Calculated band gaps of crystals of three elements

Calculations with HSE06@PBE in GPAW gave the band gaps of 13 crystals of three elements, which are collected in the table below. These calculations were based on structures that had earlier been relaxed with r2SCAN. The mean atomic mass did not come from the calculations. It was obtained directly from the formula of each crystal.

<table>
<tr><th>crystal</th><th>band gap (eV)</th><th>mean atomic mass (u)</th></tr>
<tr><td>BeSO4 (I-4)</td><td>9.20</td><td>17.5</td></tr>
<tr><td>Sr3As2O8 (R-3m)</td><td>6.05</td><td>41.6</td></tr>
<tr><td>CaAs2O6 (P-31m)</td><td>5.61</td><td>31.8</td></tr>
<tr><td>BeTeO4 (I-4)</td><td>4.74</td><td>33.4</td></tr>
<tr><td>K3LaI6 (Fm-3m)</td><td>4.03</td><td>101.8</td></tr>
<tr><td>NbSbO4 (P2_1/c)</td><td>3.71</td><td>46.4</td></tr>
<tr><td>CsAsCl4 (Cmmm)</td><td>2.88</td><td>58.3</td></tr>
<tr><td>Cs3AuSe (P6_3/mmc)</td><td>2.59</td><td>134.9</td></tr>
<tr><td>AgBiI4 (Imma)</td><td>1.96</td><td>137.4</td></tr>
<tr><td>GaAl3As4 (Cm)</td><td>1.76</td><td>56.3</td></tr>
<tr><td>Zr3HfS8 (C222)</td><td>1.41</td><td>59.1</td></tr>
<tr><td>KSnP (P6_3mc)</td><td>1.39</td><td>62.9</td></tr>
<tr><td>LiBiTe2 (I4_1/amd)</td><td>0.65</td><td>117.8</td></tr>
</table>

The band gap ranged from 0.65 eV for LiBiTe2 to 9.20 eV for BeSO4. On the whole, where the band gap was larger, the mean atomic mass was lower. Compared with GaAl3As4, K3LaI6 had a larger band gap, 4.03 eV against 1.76 eV, and yet a higher mean atomic mass, 101.8 u against 56.3 u, contrary to the tendency. The 5 crystals that contain oxygen had a mean band gap of 5.86 eV, compared with 2.08 eV for the others.